### Crystals that contain oxygen: calculated band gap and formation energy

This table collects our PBEsol results for the band gap and formation energy of 9 crystals that contain oxygen. We run all calculations in GPAW 26.7.0.

| crystal | band gap (eV) | formation energy (eV/atom) |
|---|---|---|
| Al5In3O12 (P1) | 2.9 | -2.45 |
| TaNb3O10 (Pm) | 2.6 | -2.69 |
| Ba3Zr2TiO9 (P4/mmm) | 1.9 | -3.30 |
| Sr2ZnTeO6 (I4/m) | 1.7 | -2.11 |
| BaSn2PbO6 (Pmm2) | 1.0 | -1.87 |
| Co2PdPtO4 (C2/m) | 0.0 | -0.88 |
| BaSrNiSbO6 (F-43m) | 0.0 | -1.93 |
| Cs2SrSiO4 (P-3m1) | 0.0 | -1.48 |
| Ti2NO (R-3m) | 0.0 | -2.27 |

The formation energy tends to fall as the band gap rises: where the band gap is larger, the formation energy is mostly lower. The tendency does not hold for BaSn2PbO6 and Ti2NO. Although BaSn2PbO6 has the larger band gap of the two, 1.0 eV against 0.0 eV, its formation energy of -1.87 eV/atom is higher than the -2.27 eV/atom of Ti2NO. Ba3Zr2TiO9 gives the lowest formation energy we find in this table, -3.30 eV/atom, while Co2PdPtO4 gives the highest formation energy, -0.88 eV/atom.